Calculations with vdW-DF-C09 in SIESTA gave Fermi velocity and density of states near the Fermi level for 6 crystals of space group R-3m. The results are listed below. The structures used here come from a relaxation with PBE. That step came first. Unlike the other values, the mean atomic mass is fixed by the formula.

| crystal | mean Fermi velocity (×10⁵ m/s) | mean atomic mass (u) | DOS within 0.2 eV of the Fermi level (states/eV per atom) |
|---|---|---|---|
| CoRh | 3.4 | 80.9 | 1.597 |
| NiPt | 3.2 | 126.9 | 1.575 |
| CoPt | 3.7 | 127.0 | 1.126 |
| FeNi | 3.4 | 57.3 | 0.913 |
| PtTe | 7.7 | 161.3 | 0.477 |
| ZnCdTe2 | 5.2 | 108.2 | 0.457 |

The density of states near the Fermi level is highest for CoRh (1.597 states/eV per atom) and lowest for ZnCdTe2 (0.457 states/eV per atom). A higher Fermi velocity mostly goes with a lower density of states near the Fermi level. CoRh does not follow this. Its Fermi velocity is higher than that of NiPt, 3.4 ×10⁵ m/s against 3.2 ×10⁵ m/s. Yet its density of states near the Fermi level is higher: 1.597 states/eV per atom against 1.575 states/eV per atom.